Below are 10 crystals that contain indium. The effective hole mass and effective electron mass in the table come from PBE calculations run in GPAW. These runs start from structures that had already been relaxed with LDA. Unlike the other columns, the mean atomic mass comes from the formula, not from the calculations.

| crystal | hole mass (mₑ) | electron mass (mₑ) | mean atomic mass (u) |
|---|---|---|---|
| In4AsP3 (Amm2) | 0.108 | 0.05 | 78.4 |
| GaInN2 (P3m1) | 0.199 | 0.07 | 53.1 |
| InAlN2 (P3m1) | 0.420 | 0.16 | 42.5 |
| AlInS3 (P6_3/mmc) | 0.803 | 0.16 | 47.6 |
| InBN2 (P3m1) | 0.404 | 0.19 | 38.4 |
| ScAl2InN4 (P3m1) | 0.841 | 0.30 | 33.7 |
| AlInO3 (R3c) | 2.673 | 0.30 | 38.0 |
| ScAl6Ga3In2P12 (P1) | 0.462 | 0.32 | 42.4 |
| Al3InO6 (R3) | 2.038 | 0.38 | 29.2 |
| ScAlInN3 (P3m1) | 0.709 | 0.55 | 38.1 |

There is a tendency for the mean atomic mass to be lower where the effective hole mass is larger. Compare AlInS3 with InBN2: at 0.803 mₑ against 0.404 mₑ, the effective hole mass of AlInS3 is larger, while its mean atomic mass of 47.6 u is higher than the 38.4 u of InBN2. The extremes of the effective hole mass are AlInO3 at 2.673 mₑ and In4AsP3 at 0.108 mₑ.